Covered here: 10 films with (100) faces that contain ruthenium, each with its work function, density of states near the Fermi level, surface energy and mean nearest-neighbour distance as calculated by PBEsol in VASP 6.6.1.

| crystal | crystal structure | film | work function (eV) | DOS within 0.2 eV of the Fermi level (states/eV per atom) | surface energy (J/m²) | mean nearest-neighbour distance (Å) |
|---|---|---|---|---|---|---|
| RuAsN(100) | Pmn2_1 | 8.5 Å | 4.46 | 0.4 | 1.7 | 1.94 |
| VRuO4(100) | Cmmm | 9.8 Å | 5.28 | 0.5 | 1.1 | 1.88 |
| NiRuSiGe(100) | P2_1 | 9.3 Å | 4.42 | 0.6 | 2.2 | 2.35 |
| Ru2AsP(100) | Pmn2_1 | 9.6 Å | 4.94 | 0.7 | 1.6 | 2.33 |
| PtRuRe2Si2(100) | Pmn2_1 | 7.9 Å | 5.07 | 0.7 | 2.7 | 2.43 |
| CuAgRu(100) | I4mm | 6.6 Å | 4.63 | 0.8 | 1.6 | 2.48 |
| RuRe3(100) | Imm2 | 8.2 Å | 4.58 | 0.8 | 3.7 | 2.57 |
| RuO2(100) | P4_2/mnm | 4.5 Å | 5.42 | 0.9 | 1.7 | 1.89 |
| NbAl2Ru(100) | I-4m2 | 3.9 Å | 3.98 | 1.0 | 1.9 | 2.56 |
| Ir6Ru(100) | C2/m | 8.5 Å | 5.21 | 1.2 | 3.6 | 2.61 |

Values of mean nearest-neighbour distance range from 1.88 Å for VRuO4(100) up to 2.61 Å for Ir6Ru(100). Mean nearest-neighbour distance and surface energy tend to rise together here: where the mean nearest-neighbour distance is larger, the surface energy is usually higher too. Ru2AsP(100) and RuO2(100) run against this tendency: Ru2AsP(100) has the larger mean nearest-neighbour distance of the two (2.33 Å against 1.89 Å), yet its surface energy is lower (1.6 J/m² against 1.7 J/m²). The comparison of CuAgRu(100) with RuAsN(100) runs against the tendency too: mean nearest-neighbour distance is 2.48 Å for CuAgRu(100) and 1.94 Å for RuAsN(100), so CuAgRu(100) has the larger mean nearest-neighbour distance, but surface energy is 1.6 J/m² for CuAgRu(100) and 1.7 J/m² for RuAsN(100), which makes it lower for CuAgRu(100).